We calculated the formation energy, volume per atom and density of 14 crystals that contain chromium with PBEsol, running the unnamed code, and the values are set out in the table below. No calculation was needed for the mean atomic mass, which was obtained from the formula of each crystal.

```
crystal,structure,formation energy (eV/atom),volume per atom (Å³),mean atomic mass (u),density (g/cm³)
Ca2TiCrO6,P4/mmm,-2.81,10.9,27.60,4.22
Cs3VCr2F12,Amm2,-2.80,17.1,43.42,4.22
Ca2CrHgS4,P4/mmm,-1.03,25.5,57.62,3.75
YCrAsS,P4/nmm,-0.93,19.8,61.97,5.20
CrMo2Si2N5,R3m,-0.47,8.7,37.01,7.04
BaCr2As2,I4/mmm,-0.45,20.6,78.23,6.32
CrReS6,P4/m,-0.23,18.9,53.82,4.72
Cr3CuN,Pm-3m,-0.15,10.5,46.71,7.41
VCrNi8,P4/m,-0.11,10.6,57.25,9.01
TiCr2,P6_3/mmc,-0.10,13.0,50.62,6.47
Cr4AlGa,P4/nmm,-0.09,12.1,50.78,6.95
Cr4C3N,Pm-3m,-0.07,8.3,32.25,6.46
V8Cr,I4/mmm,-0.02,12.7,51.06,6.67
NbCr2,P6_3/mmc,-0.02,13.5,65.63,8.05
```

In most cases, a crystal with a higher density than another also had a higher formation energy. One exception was VCrNi8: its density was higher than that of V8Cr (9.01 g/cm³ against 6.67 g/cm³), yet its formation energy, -0.11 eV/atom, was lower than the -0.02 eV/atom of V8Cr. A further exception was CrMo2Si2N5. Its density (7.04 g/cm³) was higher than that of Cr4C3N (6.46 g/cm³), yet its formation energy (-0.47 eV/atom) was lower than the -0.07 eV/atom found for Cr4C3N.